For 10 crystals of space group P2_1/c, the table reports minimum direct gap and density. All entries come from PBEsol calculations run in VASP.

| crystal | minimum direct gap (eV) | density (g/cm³) |
|---|---|---|
| PtI2 | 1.0 | 7.84 |
| LaCuTeS | 0.3 | 6.65 |
| SiPb2Se4 | 1.5 | 6.45 |
| SnO2 | 0.6 | 5.99 |
| NbSbO4 | 2.0 | 5.72 |
| AgBO2 | 1.1 | 5.53 |
| ZrNF | 2.5 | 5.51 |
| PbS2O5 | 3.7 | 4.97 |
| Na3YF6 | 6.6 | 3.17 |
| K2TeCl6 | 2.9 | 2.62 |

- Minimum direct gap and density tend to move in opposite directions here: where the minimum direct gap is larger, the density is usually lower.
- PtI2 and LaCuTeS run against this tendency: PtI2 has the larger minimum direct gap of the two (1.0 eV against 0.3 eV), yet its density is higher (7.84 g/cm³ against 6.65 g/cm³).
- Values of minimum direct gap range from 0.3 eV for LaCuTeS up to 6.6 eV for Na3YF6.